Mean nearest-neighbour distance and formation energy for a set of crystals of space group R3m

The table below lists the mean nearest-neighbour distance and formation energy of 10 crystals of space group R3m, calculated with optB88-vdW in CP2K.

```json
[
  {"crystal": "Sc2GeSe4", "mean nearest-neighbour distance (Å)": 2.65, "formation energy (eV/atom)": -1.329},
  {"crystal": "HfVCN", "mean nearest-neighbour distance (Å)": 2.16, "formation energy (eV/atom)": -1.244},
  {"crystal": "MgPbS2", "mean nearest-neighbour distance (Å)": 2.56, "formation energy (eV/atom)": -1.031},
  {"crystal": "ZrPbSe3", "mean nearest-neighbour distance (Å)": 2.77, "formation energy (eV/atom)": -1.011},
  {"crystal": "Zr2NbMoC4", "mean nearest-neighbour distance (Å)": 2.27, "formation energy (eV/atom)": -0.671},
  {"crystal": "InB4N5", "mean nearest-neighbour distance (Å)": 1.65, "formation energy (eV/atom)": -0.638},
  {"crystal": "WSe2", "mean nearest-neighbour distance (Å)": 2.56, "formation energy (eV/atom)": -0.539},
  {"crystal": "Ga2In3As5", "mean nearest-neighbour distance (Å)": 2.58, "formation energy (eV/atom)": -0.242},
  {"crystal": "GeSnSb2Te5", "mean nearest-neighbour distance (Å)": 3.03, "formation energy (eV/atom)": -0.146},
  {"crystal": "GePb6C7", "mean nearest-neighbour distance (Å)": 2.05, "formation energy (eV/atom)": 1.243}
]
```

For these crystals, knowing the mean nearest-neighbour distance tells you little about the formation energy. The mean nearest-neighbour distance ranges from 1.65 Å for InB4N5 to 3.03 Å for GeSnSb2Te5.